Density of states near the Fermi level and degree of spin polarisation near the Fermi level of crystals that contain oxygen

Listed below are 8 crystals that contain oxygen. Their density of states near the Fermi level and degree of spin polarisation near the Fermi level were calculated in VASP with LDA. Geometries come from a relaxation with PBEsol. Mean atomic mass: from the formula, not from the calculations.

```json
[
  {"crystal": "VPbO3 (cubic perovskite)", "DOS within 0.2 eV of the Fermi level (states/eV per atom)": 0.36, "degree of spin polarisation (%)": 11.9, "mean atomic mass (u)": 61.23},
  {"crystal": "LaLuFe2O6 (R32)", "DOS within 0.2 eV of the Fermi level (states/eV per atom)": 0.65, "degree of spin polarisation (%)": 57.4, "mean atomic mass (u)": 52.16},
  {"crystal": "BaVO3 (cubic perovskite)", "DOS within 0.2 eV of the Fermi level (states/eV per atom)": 0.34, "degree of spin polarisation (%)": 7.1, "mean atomic mass (u)": 47.25},
  {"crystal": "SrVO3 (cubic perovskite)", "DOS within 0.2 eV of the Fermi level (states/eV per atom)": 0.32, "degree of spin polarisation (%)": 6.2, "mean atomic mass (u)": 37.31},
  {"crystal": "TiNbO4 (R-3m)", "DOS within 0.2 eV of the Fermi level (states/eV per atom)": 0.71, "degree of spin polarisation (%)": 66.7, "mean atomic mass (u)": 34.13},
  {"crystal": "Na2CuO2 (P-3m1)", "DOS within 0.2 eV of the Fermi level (states/eV per atom)": 0.47, "degree of spin polarisation (%)": 86.7, "mean atomic mass (u)": 28.30},
  {"crystal": "CaVO3 (cubic perovskite)", "DOS within 0.2 eV of the Fermi level (states/eV per atom)": 0.31, "degree of spin polarisation (%)": 5.5, "mean atomic mass (u)": 27.80},
  {"crystal": "MgFeO3 (R-3)", "DOS within 0.2 eV of the Fermi level (states/eV per atom)": 0.55, "degree of spin polarisation (%)": 100.0, "mean atomic mass (u)": 25.63}
]
```

Where degree of spin polarisation near the Fermi level is higher, density of states near the Fermi level is mostly higher as well. An exception is Na2CuO2: its degree of spin polarisation near the Fermi level is higher than that of LaLuFe2O6 (86.7 % against 57.4 %), yet its density of states near the Fermi level is lower (0.47 states/eV per atom against 0.65 states/eV per atom).